## Calculated mean nearest-neighbour distance and maximum zone-centre phonon frequency without LO shift for crystals of space group P-4m2

Below you'll find mean nearest-neighbour distance and maximum zone-centre phonon frequency without LO shift of 8 crystals of space group P-4m2, as calculated with PET-MAD-S 1.6 in UPET.

| crystal | mean nearest-neighbour distance (Å) | max. phonon at Γ, no LO shift (cm⁻¹) |
|---|---|---|
| La3Sc3In2C2 | 2.599 | 490 |
| Ba2Hf2N3Cl3 | 2.443 | 889 |
| RbMgInP2 | 2.771 | 322 |
| ZrHfN2F2 | 2.227 | 671 |
| CdPbTe2 | 2.929 | 129 |
| KTiCuN2 | 2.178 | 532 |
| AgInTe2 | 2.797 | 172 |
| CdPbAs2 | 2.662 | 198 |

- CdPbTe2 has the largest mean nearest-neighbour distance here (2.929 Å), and KTiCuN2 the smallest (2.178 Å).
- By and large, the mean nearest-neighbour distance is smaller for crystals whose maximum zone-centre phonon frequency without LO shift is higher.
- Ba2Hf2N3Cl3 goes against this: its maximum zone-centre phonon frequency without LO shift is higher than that of KTiCuN2 (889 cm⁻¹ against 532 cm⁻¹), yet its mean nearest-neighbour distance is larger, 2.443 Å against 2.178 Å.